Calculated values, rev-vdW-DF2 in CP2K: minimum direct gaps for 6 crystals of space group P3m1, one row per crystal. The crystal structures had been relaxed with PBEsol before these calculations. The mean atomic mass is fixed by the formula, so it is not part of the calculated results.

```
crystal	mean atomic mass (u)	minimum direct gap (eV)
Hg2Pb2SeS3	123.8	0.285
Zn2Pb2SeS3	90.0	1.340
Mg2Pb2SeS3	79.8	1.804
AlInP2	50.9	1.538
TiSi5C6	21.7	1.370
SiC	20.0	3.209
```

Of all rows, SiC shows the largest minimum direct gap, at 3.209 eV. The smallest minimum direct gap belongs to Hg2Pb2SeS3, at 0.285 eV. I see a tendency for the mean atomic mass to be lower where the minimum direct gap is larger. Mg2Pb2SeS3 and TiSi5C6 do not fit the trend: minimum direct gap 1.804 eV against 1.370 eV, yet mean atomic mass 79.8 u against 21.7 u, so the mean atomic mass of Mg2Pb2SeS3 is higher. Mean minimum direct gap: 1.143 eV over the 3 crystals that contain lead, 2.039 eV over all others.